### Computed density of states near the Fermi level and surface energy for films that contain titanium

Listed here are the density of states near the Fermi level and surface energy of 7 films that contain titanium. Each value was computed with PBEsol in the unnamed code.

| crystal | crystal structure | film | DOS within 0.2 eV of the Fermi level (states/eV per atom) | surface energy (J/m²) |
|---|---|---|---|---|
| TiAlCoRu(110) | F-43m | 8.3 Å | 0.56 | 2.72 |
| TiAl4Co(010) | Amm2 | 5.9 Å | 0.88 | 1.77 |
| Hf2TiN3(100) | P2_1/m | 5.4 Å | 0.46 | 2.95 |
| Hf2Ti2C3N(11-20) | R-3m | 7.9 Å | 0.30 | 3.44 |
| TiSi(110) | Pnma | 7.9 Å | 0.66 | 2.10 |
| ZrTiC2(11-20) | R-3m | 9.5 Å | 0.36 | 3.55 |
| HfTiNbN3(11-20) | P3m1 | 6.2 Å | 0.53 | 2.77 |

At 3.55 J/m², the surface energy of ZrTiC2(11-20) is the highest here. The surface energy of TiAl4Co(010), 1.77 J/m², is the lowest. Crystals with a higher surface energy mostly have a lower density of states near the Fermi level. One exception is ZrTiC2(11-20) against Hf2Ti2C3N(11-20). ZrTiC2(11-20) has the higher surface energy (3.55 J/m² against 3.44 J/m²), but its density of states near the Fermi level is higher: 0.36 states/eV per atom against 0.30 states/eV per atom.